Calculated minimum direct gap and lattice parameter a of crystals of space group I-42m that contain arsenic

For 6 crystals of space group I-42m that contain arsenic, the minimum direct gap and lattice parameter a were determined by calculation. The method was LDA and the code was GPAW 26.7.0. The mean atomic mass requires no calculation, as it is fixed by the chemical formula.

```
crystal   minimum direct gap (eV)  mean atomic mass (u)  a (Å)
Al4As3P                     1.325                  45.5   5.59
Ga3AlAs4                    0.819                  67.0   5.63
Al4AsP3                     1.376                  34.5   5.49
AlIn3As4                    0.205                  83.9   5.92
Ga4As3P                     0.770                  66.8   5.58
In4AsP3                     0.350                  78.4   5.87
```

The lattice parameter a is largest for AlIn3As4, at 5.92 Å, and smallest for Al4AsP3, at 5.49 Å. In broad terms, the lattice parameter a tends to be larger where the mean atomic mass is higher. Ga4As3P and Al4As3P run counter to this tendency. The mean atomic mass of Ga4As3P (66.8 u) exceeds that of Al4As3P (45.5 u), whereas the lattice parameter a of Ga4As3P (5.58 Å) is smaller than that of Al4As3P (5.59 Å).